Films with (11-20) faces: band gap and electron affinity

Below are MS2 results for 8 films with (11-20) faces. The calculations were run in GPAW and give the band gap and electron affinity of each crystal. Before these calculations, all structures had been relaxed with PBE.

```
crystal           crystal structure    film  band gap (eV)  electron affinity (eV)
B2PN(11-20)                     R3m  10.2 Å          0.296                    4.69
GaAuTeS(11-20)                  R3m   8.5 Å          1.255                    4.16
GaP(11-20)                 wurtzite   5.8 Å          1.387                    4.53
Cd2HgSeS2(11-20)               P3m1   8.6 Å          1.431                    4.51
LiGaSe2(11-20)                  R3m   6.1 Å          1.827                    4.25
Li4IN(11-20)                   R-3m   5.8 Å          1.967                    1.73
AlAs(11-20)                wurtzite   8.1 Å          2.013                    3.78
GaAlP2(11-20)                  P3m1   7.8 Å          2.130                    3.85
```

Electron affinity and band gap tend to move in opposite directions. Where the electron affinity is larger, the band gap is usually smaller. The trend does not hold for Cd2HgSeS2(11-20) and GaAuTeS(11-20). Cd2HgSeS2(11-20) has a larger electron affinity than GaAuTeS(11-20) (4.51 eV and 4.16 eV). Its band gap of 1.431 eV is still larger than the 1.255 eV of GaAuTeS(11-20). GaAlP2(11-20) and Li4IN(11-20) likewise depart from the tendency. Of the two, GaAlP2(11-20) has the larger electron affinity (3.85 eV against 1.73 eV). Its band gap (2.130 eV) is still larger than that of Li4IN(11-20) (1.967 eV).